Calculated minimum direct gap, density and formation energy (method LDA, code SIESTA) are tabulated for 20 crystals that contain oxygen.

| crystal | structure | minimum direct gap (eV) | density (g/cm³) | formation energy (eV/atom) |
|---|---|---|---|---|
| GeSnO2 | P4mm | 1.565 | 6.123 | −1.3960 |
| ScBiO3 | R3m | 2.998 | 7.259 | −2.7026 |
| TaBO4 | I4_1/amd | 3.586 | 8.224 | −3.2896 |
| Nb2O5 | Pmm2 | 1.976 | 5.206 | −3.0251 |
| Ba2MgWO6 | Fm-3m | 2.928 | 7.485 | −3.3519 |
| YTaO4 | C2/c | 4.039 | 7.871 | −3.8455 |
| WO3 | Pbca | 1.198 | 7.384 | −2.5409 |
| CaSnO3 | Amm2 | 1.897 | 5.213 | −2.4198 |
| CaPtO3 | Cmcm | 1.241 | 8.558 | −2.0873 |
| ScTaSn2O6 | Pmm2 | 2.026 | 7.101 | −2.7313 |
| Y2ScAlO6 | R3 | 4.639 | 4.917 | −3.8965 |
| ZrHfSn2O6 | P4/mmm | 1.716 | 7.363 | −2.8529 |
| ScGa3O6 | Cm | 2.898 | 5.643 | −2.6103 |
| SrTaNO2 | P4mm | 0.638 | 8.115 | −2.9216 |
| YAgO2 | P6_3/mmc | 2.877 | 6.015 | −2.5851 |
| ZrO2 | I4_1/amd | 4.034 | 4.879 | −3.8470 |
| MgZnMo2O8 | P2 | 2.321 | 5.381 | −2.5617 |
| V2SbAsO8 | P1 | 1.251 | 5.290 | −2.1732 |
| YGa2InO6 | R3 | 2.703 | 6.645 | −2.5498 |
| YIn3O6 | R3 | 2.112 | 6.782 | −2.4217 |

Across the table, the minimum direct gap largely falls as the formation energy rises. YIn3O6 and SrTaNO2 do not follow this: YIn3O6 has the higher formation energy (−2.4217 eV/atom against −2.9216 eV/atom), but its minimum direct gap is larger (2.112 eV against 0.638 eV). Of the entries, 5 contain yttrium. Their mean minimum direct gap is 3.274 eV, compared with 2.152 eV for the remainder.